The following table holds results for 15 crystals of four elements, namely their band gap and elastic constant C44. These were computed with PBEsol in Quantum ESPRESSO.

```
crystal,band gap (eV),C44 (GPa)
B4AsPN2 (P-42m),0.000,224
AlHgSbSe (R3m),0.000,20
SrCaPCl (P4/mmm),0.000,23
HfTi2CN2 (I4/mmm),0.000,178
Ga2InCuO4 (P-6m2),0.000,37
CaCu2SnSe4 (I-42m),0.289,9
Zn6Te3Se2S (P3m1),0.401,21
Y3Sc2InN6 (P-3m1),0.415,106
LaAlInN3 (P3m1),0.503,43
Sc2AlInN4 (I4/mmm),0.679,162
CaMg2AsP (P3m1),1.207,45
Cs2SnBr4Cl2 (I4/mmm),1.393,7
Al2InAsP2 (I-4m2),1.411,51
CsKHCl (P4mm),2.874,3
Mg4SiSnO8 (F-43m),3.130,95
```

At 224 GPa, the elastic constant C44 of B4AsPN2 is the highest in this set, while CsKHCl has the lowest elastic constant C44, 3 GPa. There is no clear connection here between the band gap and the elastic constant C44. The 5 crystals that contain nitrogen have a mean elastic constant C44 of 143 GPa, against 31 GPa for the rest.